The following table gives volume per atom, c-axis product of resistivity and mean free path, density of states near the Fermi level and c-axis Drude plasma energy for 7 crystals that contain titanium. These are calculated values, obtained with the unnamed plane-wave code at the r2SCAN level.

```
crystal   structure  volume per atom (Å³)  c-axis product of resistivity and mean free path (×10⁻¹⁶ Ω m²)  DOS within 0.2 eV of the Fermi level (states/eV per atom)  c-axis Drude plasma energy (eV)
Ti2VC3       I4/mmm                  9.69                                                           11.08                                                      0.335                              4.9
Ti2AlRu3     P4/mmm                 14.04                                                           10.06                                                      0.409                              4.8
Ti2AlCu        P3m1                 15.43                                                           50.34                                                      0.527                              1.5
TiTaAlW        P4mm                 16.43                                                           23.11                                                      0.536                              2.8
Ti3Al2W      P4/mmm                 16.10                                                           43.02                                                      0.592                              1.5
Ti2Mo3         R-3m                 15.72                                                           10.21                                                      0.946                              4.5
Ti2Ta3       I4/mmm                 17.60                                                            7.38                                                      1.864                              5.2
```

On the whole, crystals with a higher density of states near the Fermi level also have a larger volume per atom. Ti2Mo3 and TiTaAlW are an exception: the density of states near the Fermi level of Ti2Mo3 is higher (0.946 states/eV per atom against 0.536 states/eV per atom), but its volume per atom of 15.72 Å³ is smaller than that of TiTaAlW (16.43 Å³). The volume per atom ranges from 9.69 Å³ for Ti2VC3 to 17.60 Å³ for Ti2Ta3.